**Calculated density, band gap and mean nearest-neighbour distance of crystals that contain arsenic**

The table lists the density, band gap and mean nearest-neighbour distance of 8 crystals that contain arsenic, calculated with r2SCAN in the unnamed plane-wave code. Unlike the other columns, the mean atomic mass comes from the formula, not from the calculations.

```
crystal,mean atomic mass (u),density (g/cm³),band gap (eV),mean nearest-neighbour distance (Å)
Hg3As2 (Pn-3m),150.3,9.18,0.00,2.81
VMoGe3As (Cm),73.3,8.18,0.00,2.62
BePbAs2 (R3m),91.5,6.43,0.00,2.41
CaAgAs (P-62m),74.3,5.77,0.00,2.83
GaB5Sb3As3 (Cm),59.5,5.72,0.00,2.17
Y4ScAs5 (I4/m),77.5,5.39,0.00,2.84
AlGa2As2N (Pm),55.0,5.03,0.00,2.16
LiGaAs (P6_3/mmc),50.5,4.90,0.00,2.71
```

Crystals with a higher mean atomic mass tend to have a higher density as well. Compared with VMoGe3As, Y4ScAs5 has a higher mean atomic mass (77.5 u against 73.3 u) but a lower density (5.39 g/cm³ against 8.18 g/cm³), contrary to the trend. The lower density of Y4ScAs5 relative to VMoGe3As, despite its heavier atoms, follows from the space each atom occupies: the volume per atom is 23.901 Å³ for Y4ScAs5 and 14.877 Å³ for VMoGe3As. As density is mean atomic mass divided by volume per atom, the larger volume decides the comparison. No crystal in the table exceeds Hg3As2 in density, at 9.18 g/cm³, and none falls below LiGaAs, at 4.90 g/cm³.